The table below lists the Fermi velocity and density of states near the Fermi level of 11 crystals of three elements, as calculated with vdW-DF in SIESTA 5.4.2. The crystal structures used here had previously been relaxed with PBE. The column of mean atomic mass is given for reference and follows from the formula alone.

```
crystal  structure  mean atomic mass (u)  mean Fermi velocity (×10⁵ m/s)  DOS within 0.2 eV of the Fermi level (states/eV per atom)
Ti2CN         R-3m                  30.4                           5.827                                                       0.34
Al2RhIr     P4/mmm                  87.3                           4.486                                                       0.29
TaMoN2       P-3m1                  76.2                           5.978                                                       0.40
Al2CuIr     P4/mmm                  77.4                           7.133                                                       0.27
HfTiC          R3m                  79.5                           3.085                                                       0.63
FeNi2Pt       P4mm                  92.1                           2.924                                                       1.17
CoNi2Pt       P4mm                  92.8                           2.753                                                       1.32
Mn2CoPd      P-6m2                  68.8                           3.847                                                       0.60
Fe2CoPd      P-6m2                  69.3                           2.280                                                       1.25
TiWC           R3m                  81.2                           2.575                                                       0.71
Al2CoIr     P4/mmm                  76.3                           4.220                                                       0.30
```

The densities of states near the Fermi level range from 0.27 states/eV per atom for Al2CuIr to 1.32 states/eV per atom for CoNi2Pt. In general, the Fermi velocity is lower where the density of states near the Fermi level is higher. A counterexample is TaMoN2, whose density of states near the Fermi level (0.40 states/eV per atom) is higher than that of Al2RhIr (0.29 states/eV per atom) but whose Fermi velocity (5.978 ×10⁵ m/s) is higher than the value for Al2RhIr (4.486 ×10⁵ m/s). Separating the 3 crystals that contain iridium from the others gives mean densities of states near the Fermi level of 0.29 states/eV per atom and 0.80 states/eV per atom, respectively.